Fermi velocity, density of states near the Fermi level and volume per atom across crystals that contain zinc

This table holds Fermi velocity, density of states near the Fermi level and volume per atom for 14 crystals that contain zinc, all calculated in VASP at the PBEsol level.

| crystal | structure | mean Fermi velocity (×10⁵ m/s) | DOS within 0.2 eV of the Fermi level (states/eV per atom) | volume per atom (Å³) |
|---|---|---|---|---|
| ZnCo2Ni | P4/mmm | 2.369 | 1.271 | 10.978 |
| ZnNi2Si | Heusler | 6.972 | 0.430 | 11.117 |
| TbZn2In | Heusler | 1.256 | 1.981 | 19.274 |
| LiZn | R-3m | 9.713 | 0.333 | 14.318 |
| Zn2TeSe | R-3m | 6.294 | 0.315 | 20.482 |
| MgZnTe2 | R-3m | 4.468 | 0.278 | 24.333 |
| TiZnPd2 | Heusler | 3.621 | 0.775 | 14.448 |
| ZnPbAsI | Pmm2 | 3.982 | 0.333 | 33.337 |
| YZn | rock salt | 3.444 | 1.072 | 24.747 |
| ZnNi | R-3m | 4.347 | 0.725 | 11.642 |
| Zn2HgSn | F-43m | 11.318 | 0.388 | 20.272 |
| ScZn2Ru | Heusler | 3.430 | 1.048 | 14.862 |
| ZnFeCo2 | P4/mmm | 2.674 | 0.653 | 11.105 |
| NbZn3 | Cu3Au type | 5.580 | 0.340 | 14.580 |

- Density of states near the Fermi level is highest for TbZn2In, at 1.981 states/eV per atom, and lowest for MgZnTe2, at 0.278 states/eV per atom.
- In most pairs of crystals, the one with the higher density of states near the Fermi level has the lower Fermi velocity.
- Zn2HgSn and MgZnTe2 go against this tendency. Zn2HgSn has the higher density of states near the Fermi level (0.388 states/eV per atom against 0.278 states/eV per atom), yet its Fermi velocity is higher: 11.318 ×10⁵ m/s against 4.468 ×10⁵ m/s.